# Calculated distance to the site's neighbours, substitution energy, density of states near the Fermi level and change in volume per atom of zinc-doped crystals

For 16 zinc-doped crystals we computed the distance to the site's neighbours, substitution energy, density of states near the Fermi level and change in volume per atom at the LDA level in VASP 6.6.1. The results are given in the following table.

```
crystal    crystal structure                      defect  mean distance to neighbours (Å)  substitution energy (eV)  DOS within 0.4 eV of the Fermi level (states/eV per atom)  change in volume (%)
LaNiBN                P4/nmm  Zn-doped, cell of 32 atoms                           2.1695                      1.25                                                       0.41                  1.14
LiAlPI                   R3m  Zn-doped, cell of 28 atoms                           2.3249                     -0.07                                                       0.20                  1.09
CoSi2               fluorite  Zn-doped, cell of 24 atoms                           2.4308                      2.51                                                       0.24                  2.41
CoNi3Si8                C2/m  Zn-doped, cell of 36 atoms                           2.4319                      3.22                                                       0.26                  2.38
LiZrSiP               P4/nmm  Zn-doped, cell of 32 atoms                           2.4807                      0.84                                                       0.22                 -0.06
Al8Cu3Ru                C222  Zn-doped, cell of 36 atoms                           2.5933                      0.53                                                       0.39                  0.87
PdPtSi2               Pmn2_1  Zn-doped, cell of 32 atoms                           2.6178                     -0.23                                                       0.23                 -0.17
TiMoSi2                 Pmm2  Zn-doped, cell of 32 atoms                           2.7421                      1.03                                                       0.50                 -0.04
Al10WMo                 P312  Zn-doped, cell of 36 atoms                           2.7422                      0.35                                                       0.20                 -0.25
AuPd                    R-3m  Zn-doped, cell of 32 atoms                           2.7504                     -1.10                                                       0.59                 -0.77
TiAl2               I4_1/amd  Zn-doped, cell of 24 atoms                           2.7666                      0.27                                                       0.45                 -0.51
Ti3Hg             Cu3Au type  Zn-doped, cell of 32 atoms                           2.7833                      0.04                                                       1.28                 -1.08
Al6CuAg               P4/mmm  Zn-doped, cell of 32 atoms                           2.7982                      0.15                                                       0.35                  0.71
Ag3Sb                   Pmm2  Zn-doped, cell of 32 atoms                           2.9380                      0.08                                                       0.27                 -0.19
Ti4AlInC2              P-6m2  Zn-doped, cell of 32 atoms                           2.9453                      0.77                                                       0.43                 -0.11
LiHg3               P6_3/mmc  Zn-doped, cell of 24 atoms                           3.0211                      1.46                                                       0.27                  0.72
```

Crystals with a higher substitution energy tend to have a larger change in volume per atom as well, though not in every case. For Zn-doped Ti4AlInC2 against Zn-doped LiAlPI it works the other way: the higher substitution energy belongs to Zn-doped Ti4AlInC2 (0.77 eV against -0.07 eV), but the change in volume per atom of Zn-doped Ti4AlInC2 is smaller (-0.11 % against 1.09 %). The highest substitution energy in the table belongs to Zn-doped CoNi3Si8 (3.22 eV), and the lowest to Zn-doped AuPd (-1.10 eV). The mean substitution energy is 1.47 eV for the group of 5 crystals that contain silicon, against 0.34 eV outside that group.